## Comparison of maximum atomic spin moment, refractive index at 193 nm and formation energy across crystals of three elements

The following values of maximum atomic spin moment, refractive index at 193 nm and formation energy were computed for 12 crystals of three elements. All calculations were performed with PBEsol in VASP.

```
crystal         structure  max. spin moment of an atom (μB)  refractive index at 193 nm  formation energy (eV/atom)
GdGaO3   cubic perovskite                              6.78                        2.56                     -2.6008
Zr3VN4              Pm-3m                              1.49                        2.49                     -1.6932
Mn3WO6                R-3                              4.36                        2.06                     -1.6841
Mn3TeO6               R-3                              4.43                        2.01                     -1.2918
VIn3O6                 R3                              1.69                        1.90                     -1.7758
TiCoGe              P-62m                              0.13                        1.81                     -0.6707
TiNiO3                R-3                              1.49                        1.50                     -2.1645
Ni6PtSn            P4/mmm                              0.67                        1.45                     -0.1367
MnNi6Sn            P4/mmm                              3.08                        1.37                     -0.1432
FeNi6Sn            P4/mmm                              2.84                        1.33                     -0.1380
CoNi6Sn            P4/mmm                              1.73                        1.31                     -0.0791
TiSnH6              Fm-3m                              1.31                        0.90                      0.3639
```

Crystals with a higher formation energy are generally found to have a lower refractive index at 193 nm, although the trend is not followed in every case. The trend does not hold for Mn3WO6 and TiNiO3: although Mn3WO6 has the higher formation energy of the two (-1.6841 eV/atom against -2.1645 eV/atom), its refractive index at 193 nm of 2.06 is higher than the 1.50 of TiNiO3. The table may be divided into the 5 crystals that contain tin and the others. The mean refractive index at 193 nm is 1.27 in the first group and 2.05 in the second.